Calculated band gap, ionisation energy and electron affinity of films with (110) faces

For 11 films with (110) faces, the band gap, ionisation energy and electron affinity were calculated with r2SCAN. The calculations were run in GPAW, and the results are collected in the table below.

| crystal | crystal structure | film | band gap (eV) | ionisation energy (eV) | electron affinity (eV) |
|---|---|---|---|---|---|
| SnTe(110) | rock salt | 4.5 Å | 1.01 | 4.8 | 3.747 |
| Ag4WO4(110) | I4/mmm | 9.9 Å | 1.15 | 4.9 | 3.759 |
| MgTe2(110) | Pa-3 | 7.4 Å | 1.16 | 5.0 | 3.817 |
| AgInTe2(110) | I-42d | 6.8 Å | 1.27 | 5.5 | 4.197 |
| Si(110) | Ia-3 | 7.0 Å, H-capped | 1.36 | 4.8 | 3.480 |
| GaCuS2(110) | I-42d | 9.4 Å | 1.70 | 5.5 | 3.828 |
| C(110) | diamond | 7.5 Å, H-capped | 2.56 | 3.2 | 0.642 |
| Ba2YTaO6(110) | Fm-3m | 11.9 Å | 2.81 | 5.4 | 2.558 |
| SiO2(110) | I-42d | 10.6 Å | 4.44 | 8.4 | 4.001 |
| LuPO4(110) | I4_1/amd | 4.8 Å | 4.94 | 7.8 | 2.848 |
| AlPO4(110) | C222_1 | 5.1 Å | 6.60 | 8.8 | 2.219 |

The ionisation energy ranges from 3.2 eV for C(110) to 8.8 eV for AlPO4(110). Crystals with a larger band gap tend to have a higher ionisation energy as well. The tendency does not hold for C(110) and MgTe2(110): C(110) has the larger band gap, 2.56 eV against 1.16 eV, but a lower ionisation energy, 3.2 eV against 5.0 eV. Among the 5 entries that contain oxygen, the mean ionisation energy is 7.1 eV. Among the other entries, it is 4.8 eV.